The table below lists the density and volume per atom of 9 crystals of space group I4/mmm that contain oxygen, which I calculated with r2SCAN in the unnamed plane-wave code. The mean atomic mass in the table is not a calculated result. It follows from the formula.

```
crystal     density (g/cm³)  mean atomic mass (u)  volume per atom (Å³)
P2SeO2                  4.5                    35                 12.66
SrCa5Nb2O8              4.8                    38                 13.09
Sr2AlO4                 4.9                    38                 12.82
KCuO                    3.4                    40                 19.54
Li2Nb2PbO7              6.1                    43                 11.84
Ta2O5                   5.6                    63                 18.78
Ba2Tl2CuO6              8.0                    77                 15.96
Ba3Tl2O6                7.5                    83                 18.44
Ba8As4H2O               5.1                    94                 31.01
```

On the whole, the mean atomic mass is higher where the density is higher. Li2Nb2PbO7 and Ba8As4H2O go against this. Li2Nb2PbO7 has the higher density of the two, 6.1 g/cm³ compared with 5.1 g/cm³, but its mean atomic mass, 43 u, is lower than the 94 u of Ba8As4H2O. Although the atoms of Ba8As4H2O are heavier than those of Li2Nb2PbO7, Ba8As4H2O is less dense. The reason is the volume per atom: 31.01 Å³ for Ba8As4H2O against 11.84 Å³ for Li2Nb2PbO7. Density is mean atomic mass divided by that volume. Mean density: 6.9 g/cm³ for the 3 crystals that contain barium, 4.9 g/cm³ for the others.

These calculations do not tell me whether all of these crystals can be made. Some of them exist only on paper.